# Computed density of states near the Fermi level and work function of selected films that contain copper

The table lists the density of states near the Fermi level and work function of 10 films that contain copper. All values were calculated with LDA in SIESTA. Structures were not relaxed in this step. They had been relaxed beforehand with PBEsol.

| crystal | crystal structure | film | DOS within 0.2 eV of the Fermi level (states/eV per atom) | work function (eV) |
|---|---|---|---|---|
| SrCu2O3(100) | Cmmm | 3.9 Å | 0.560 | 4.8 |
| Cu3Sn(100) | Pmmn | 4.3 Å | 0.517 | 4.7 |
| CuAuTe(010) | Cmcm | 17.7 Å | 0.226 | 4.4 |
| NiCu3Ru(110) | I4mm | 5.3 Å | 1.241 | 5.0 |
| InCu3O2(0001) | R-3m | 9.7 Å | 0.047 | 4.8 |
| Co2NiCu2(001) | Immm | 12.4 Å | 1.292 | 4.1 |
| Al2CoCu(100) | Pmn2_1 | 6.2 Å | 0.698 | 4.8 |
| Al2CuRh(110) | P4/mmm | 8.4 Å | 0.423 | 4.8 |
| AlCu(110) | P4/mmm | 4.0 Å | 0.354 | 4.5 |
| CuAu2(001) | C2/c | 4.6 Å | 0.301 | 5.7 |

CuAu2(001) has the largest work function of the table, 5.7 eV. Co2NiCu2(001) has the smallest, 4.1 eV. No clear tendency links the work function to the density of states near the Fermi level here.